## Table: band gap, ionisation energy and electron affinity of films that contain zinc

The table below gives the band gap, ionisation energy and electron affinity of 12 films that contain zinc, all calculated with PBE in GPAW. The structures had already been relaxed with PBEsol before any of these calculations.

| crystal | crystal structure | film | band gap (eV) | ionisation energy (eV) | electron affinity (eV) |
|---|---|---|---|---|---|
| ZnCdF4(010) | Cmmm | 14.0 Å | 2.7 | 8.0 | 5.3 |
| ZnHgS2(11-20) | P3m1 | 5.9 Å | 1.9 | 6.0 | 4.1 |
| ZnCdSe2(11-20) | R3m | 4.1 Å | 2.1 | 5.7 | 3.6 |
| MgZn3O4(11-20) | P3m1 | 8.1 Å | 1.7 | 5.9 | 4.2 |
| HgZnTe2(11-20) | R3m | 4.4 Å | 1.8 | 5.1 | 3.3 |
| Zn2TeS(10-10) | – | 7 Å, S at the surface | 1.9 | 5.9 | 4.0 |
| Zn2TeSe(11-20) | P3m1 | 4.1 Å | 2.7 | 5.7 | 3.0 |
| ZnS(10-10) | wurtzite | 9.8 Å | 2.4 | 6.0 | 3.6 |
| Zn2PI(11-20) | P3m1 | 8.1 Å | 1.9 | 5.4 | 3.4 |
| TiZnO3(0001) | R-3 | 9.2 Å | 3.2 | 6.4 | 3.2 |
| MgZnSe2(11-20) | – | 8 Å, Se at the surface | 2.5 | 6.1 | 3.6 |
| Zn3W3Se4O8(001) | – | 7 Å, Se at the surface | 0.3 | 4.7 | 4.4 |

The band gap is largest for TiZnO3(0001), at 3.2 eV, and smallest for Zn3W3Se4O8(001), at 0.3 eV. The table suggests that the ionisation energy tends to be higher in crystals whose band gap is larger, at least as a rule. Take Zn2TeSe(11-20) and ZnHgS2(11-20), which do not fit: the band gap of Zn2TeSe(11-20) is larger (2.7 eV, against 1.9 eV for ZnHgS2(11-20)), whilst its ionisation energy is lower (5.7 eV, against 6.0 eV). The same happens with Zn2PI(11-20) and MgZn3O4(11-20). Zn2PI(11-20) has the larger band gap, at 1.9 eV compared with 1.7 eV, and yet its ionisation energy is lower, at 5.4 eV compared with 5.9 eV for MgZn3O4(11-20).